# Elastic constant C13, density of states near the Fermi level and minimum optical phonon frequency in a set of crystals that contain carbon

The elastic constant C13, density of states near the Fermi level and minimum optical phonon frequency shown below were not measured but calculated, with PBE in the unnamed plane-wave code, for 19 crystals that contain carbon.

```
crystal    structure  C13 (GPa)  DOS within 0.2 eV of the Fermi level (states/eV per atom)  min. optical phonon at Γ (cm⁻¹)
Si3SnC2         P3m1      56.63                                                       0.08                            81.26
GeSn3C2        I-4m2      59.87                                                       0.12                            61.22
Ga2CO           P3m1      68.34                                                       0.13                           113.42
Nb2WCN2         P3m1     143.57                                                       0.19                           149.29
In2CO           P3m1      66.51                                                       0.20                            75.73
Hf3CN2        I4/mmm     108.85                                                       0.25                           125.18
Hf3TiC2N2       P4mm     103.78                                                       0.25                           107.34
HfTaC2        P4/mmm     123.25                                                       0.27                           157.37
NbMo3C2N2       P3m1     177.17                                                       0.28                           133.39
HfNbAlC        P-3m1      86.90                                                       0.32                            66.65
HfNb3C2N2      P-6m2     142.94                                                       0.35                            93.51
MoSiC2        P6_3mc     113.34                                                       0.35                            79.42
TiNbInC        P-6m2      82.65                                                       0.37                            64.42
ZrZnAgC2       I-4m2      55.37                                                       0.44                            30.79
In2CN           R-3m      81.43                                                       0.44                           108.15
TiAlC2        P4/mmm     128.90                                                       0.53                           215.71
Zr6CN3            R3     111.54                                                       0.62                           140.06
TaAlWC           R3m     131.09                                                       0.74                           120.71
V2SiC         P4/mmm      78.21                                                       0.76                          -110.36
```

As a rule of thumb for this table, a higher elastic constant C13 mostly comes with a higher minimum optical phonon frequency, even if not every pair of crystals follows it. The comparison of HfNb3C2N2 with Hf3CN2 goes against the trend. Although HfNb3C2N2 has the higher elastic constant C13 of the two, 142.94 GPa rather than 108.85 GPa, its minimum optical phonon frequency is lower: 93.51 cm⁻¹ against 125.18 cm⁻¹. A second exception comes from MoSiC2 and Ga2CO. Of the two, MoSiC2 has the higher elastic constant C13, 113.34 GPa against 68.34 GPa, yet its minimum optical phonon frequency of 79.42 cm⁻¹ is lower than the 113.42 cm⁻¹ of Ga2CO. The mean elastic constant C13 is 124.18 GPa for the 7 crystals that contain nitrogen and 87.59 GPa for the crystals that remain. In this table a negative phonon frequency should be read as an imaginary one. When a structure has an imaginary frequency, it is not stable in this form. These results do not tell us whether all of the crystals can really be made. Some of them have so far appeared only in calculations.